For 12 sheets that contain arsenic, the band gap, ionisation energy and electron affinity were calculated with HSE06@PBE, using GPAW, and are summarised in the table. Structures relaxed previously with PBE+D3(BJ) were used for these calculations.

```
crystal               form  band gap (eV)  ionisation energy (eV)  electron affinity (eV)
AsPO4             2 layers          5.930                   10.04                     4.1
As2Te3            2 layers          0.971                    5.00                     4.0
GeAsSe            3 layers          2.280                    6.05                     3.8
AsPS3             4 layers          2.567                    6.19                     3.6
CaAsTe3       single layer          1.410                    5.89                     4.5
As2Se3            3 layers          1.673                    5.46                     3.8
SbAsI6        single layer          2.695                    6.39                     3.7
Cd2AsI        single layer          1.001                    4.61                     3.6
As4Se3S3      single layer          1.445                    5.62                     4.2
BiAsN2F2          2 layers          3.268                    6.69                     3.4
Bi2SbAsTe5Se  single layer          0.920                    5.19                     4.3
SbAsTe2Se     single layer          1.055                    4.96                     3.9
```

A general tendency is seen: as the band gap becomes larger, the ionisation energy mostly becomes higher too. The tendency does not hold for As2Se3 compared with CaAsTe3. With band gap values of 1.673 eV and 1.410 eV, their ionisation energies are 5.46 eV and 5.89 eV, so the ionisation energy of As2Se3 is lower. Among the 4 crystals that contain tellurium, the band gap averages 1.089 eV, against 2.607 eV among the others.